Calculations with PBE in VASP have now been completed for 7 crystals that contain arsenic, and the table presents the resulting density and volume per atom. The column for mean atomic mass requires no calculation, since it is determined by the formula.

```
crystal,density (g/cm³),volume per atom (Å³),mean atomic mass (u)
Al2B2As (P6/mmm),3.3,15.10,30
Al2BAs2 (P4mm),4.1,17.53,43
Mg3As2 (Pm-3m),3.1,23.84,45
Ga4As3P (Amm2),4.8,23.00,67
As2Se (P-4m2),5.5,23.11,76
AsSe3 (Cu3Au type),6.4,20.33,78
PrCuAs2 (P-3m1),6.8,21.69,89
```

- The values of density are bounded by those of PrCuAs2 and Mg3As2, at 6.8 g/cm³ and 3.1 g/cm³ respectively.
- A higher density is, for the most part, accompanied by a higher mean atomic mass.
- One departure from the trend concerns Al2B2As and Mg3As2. With a density of 3.3 g/cm³, Al2B2As lies above Mg3As2 at 3.1 g/cm³, but its mean atomic mass, 30 u, is lower than that of Mg3As2, 45 u.
- Although the atoms of Mg3As2 are heavier, it is the less dense of the two because they take up more room, with a volume per atom of 23.84 Å³ against 15.10 Å³ for Al2B2As.